We consider 17 crystals of four elements. Their volume per atom, effective electron mass and effective hole mass were computed in GPAW 26.7.0 at the r2SCAN level and are listed below. The mean atomic mass in the table was not computed. It is fixed by the chemical formula.

\begin{tabular}{lrrrrr}
\hline
crystal & structure & volume per atom (Å³) & electron mass (mₑ) & mean atomic mass (u) & hole mass (mₑ) \\
\hline
TlPbI2Br & Pmmm & 42.960 & 0.612 & 149 & 0.4 \\
CsKSn2P2 & P3m1 & 31.598 & 0.155 & 79 & 0.5 \\
GeSn2Te2Se & P3m1 & 29.444 & 0.279 & 107 & 0.2 \\
AlIn2SbAs2 & Imm2 & 28.527 & 0.046 & 88 & 0.1 \\
K2NaAsCl6 & Fm-3m & 27.229 & 0.560 & 39 & 2.3 \\
MgCdHgS3 & P3m1 & 24.749 & 0.152 & 72 & 0.4 \\
ScCdS2Cl & P2/m & 23.238 & 0.351 & 51 & 0.6 \\
Zr3TiPd4Sn4 & P-43m & 20.983 & 0.638 & 102 & 0.6 \\
Ag2SnPbO4 & P-6m2 & 16.701 & 0.473 & 76 & 0.7 \\
ZrHfPb2O6 & R3m & 14.535 & 0.368 & 78 & 0.9 \\
LuYSi2O7 & C2 & 12.839 & 0.514 & 39 & 2.6 \\
YInSi2O7 & C2 & 12.499 & 0.475 & 34 & 2.5 \\
AlGaInN3 & Imm2 & 12.418 & 0.176 & 42 & 0.4 \\
LaScAl2O6 & P-3m1 & 11.896 & 2.174 & 33 & 1.7 \\
ZrAl2PbO6 & I-42m & 10.391 & 0.971 & 45 & 0.8 \\
Sc2AlBN4 & Pm & 9.993 & 0.596 & 23 & 2.1 \\
NbAlSi2O8 & I-4m2 & 9.733 & 1.638 & 25 & 1.8 \\
\hline
\end{tabular}

Of all entries, TlPbI2Br has the largest volume per atom (42.960 Å³). At the other end stands NbAlSi2O8, with 9.733 Å³. The mean atomic mass and the volume per atom tend to rise together. Where the mean atomic mass is higher, the volume per atom is mostly larger too. ZrHfPb2O6 is an exception. Its mean atomic mass is higher than that of K2NaAsCl6 (78 u against 39 u). Yet its volume per atom, 14.535 Å³, is smaller than that of K2NaAsCl6, 27.229 Å³. Take CsKSn2P2, with a mean atomic mass of 79 u, and ZrHfPb2O6, with 78 u. The two are close. The volume per atom, at 31.598 Å³ and 14.535 Å³, is not. We may divide the table into two groups. The 7 crystals that contain oxygen have a mean volume per atom of 12.656 Å³. The others have one of 25.114 Å³.